**Computed Poisson's ratio, bulk modulus and elastic constant C44 of selected crystals of three elements**

For 8 crystals of three elements, the Poisson's ratio, bulk modulus and elastic constant C44 were computed with PET-OMat-S+D3(BJ), using UPET 0.3.1. The results are given in the table.

```
crystal,structure,Poisson's ratio,bulk modulus (GPa),C44 (GPa)
MgSn2I6,P-31m,0.3333,26.74,15.72
ZnHg2Te3,I-4m2,0.3422,41.99,21.94
AlBP2,P-6m2,0.3821,48.45,1.49
LuNiP,half-Heusler,0.2736,139.24,66.44
NbRuSb,half-Heusler,0.3414,188.44,65.45
Pt2SnS6,P-3m1,0.2202,49.60,24.20
NbRuBi,half-Heusler,0.3642,159.14,41.19
InHO2,Pa-3,0.3197,156.95,66.03
```

Crystals with a higher elastic constant C44 mostly have a higher bulk modulus as well, though this is a tendency and not a strict rule. Compare LuNiP with NbRuSb. Although LuNiP has the higher elastic constant C44 (66.44 GPa versus 65.45 GPa), its bulk modulus of 139.24 GPa is lower than the 188.44 GPa of NbRuSb.